The 9 point defects in crystals that contain oxygen in the table below are compared by their defect formation energy and gap between filled and empty levels, which were computed with CP2K at the PBE level.

```json
[
  {"crystal": "Si3Ge2O10", "crystal structure": "Imm2", "defect": "Si vacancy (site 1 of 2), cell of 29 atoms", "defect formation energy (eV)": 12.1, "gap between filled and empty levels (eV)": 3.089},
  {"crystal": "Zr2HfTiO8", "crystal structure": "I-4", "defect": "O vacancy (4-fold site), cell of 23 atoms", "defect formation energy (eV)": 5.5, "gap between filled and empty levels (eV)": 0.582},
  {"crystal": "NbPO5", "crystal structure": "P4/nmm", "defect": "O vacancy (next to 1 P), cell of 27 atoms", "defect formation energy (eV)": 4.5, "gap between filled and empty levels (eV)": 2.513},
  {"crystal": "CaH2O2", "crystal structure": "–", "defect": "Ca vacancy, sheet, cell of 34 atoms", "defect formation energy (eV)": 9.9, "gap between filled and empty levels (eV)": 0.000},
  {"crystal": "Li2TaNbO6", "crystal structure": "R3", "defect": "Nb-on-Ta antisite, cell of 40 atoms", "defect formation energy (eV)": 1.1, "gap between filled and empty levels (eV)": 4.039},
  {"crystal": "ZrSO", "crystal structure": "P4/nmm", "defect": "Zr vacancy, cell of 47 atoms", "defect formation energy (eV)": 10.2, "gap between filled and empty levels (eV)": 0.000},
  {"crystal": "LiPdClO6", "crystal structure": "P312", "defect": "Pd interstitial, cell of 28 atoms", "defect formation energy (eV)": -2.0, "gap between filled and empty levels (eV)": 0.229},
  {"crystal": "CaSc2CO2", "crystal structure": "I4/mmm", "defect": "Ca vacancy, cell of 29 atoms", "defect formation energy (eV)": 2.9, "gap between filled and empty levels (eV)": 0.000},
  {"crystal": "Si3GeO8", "crystal structure": "Pmmm", "defect": "O vacancy (site 4 of 4), cell of 35 atoms", "defect formation energy (eV)": 6.3, "gap between filled and empty levels (eV)": 2.341}
]
```

In this table, the gap between filled and empty levels and the defect formation energy do not seem to be related in any clear way. Only neutral defects are considered, and their energies are relative to the pure elements with which atoms are exchanged.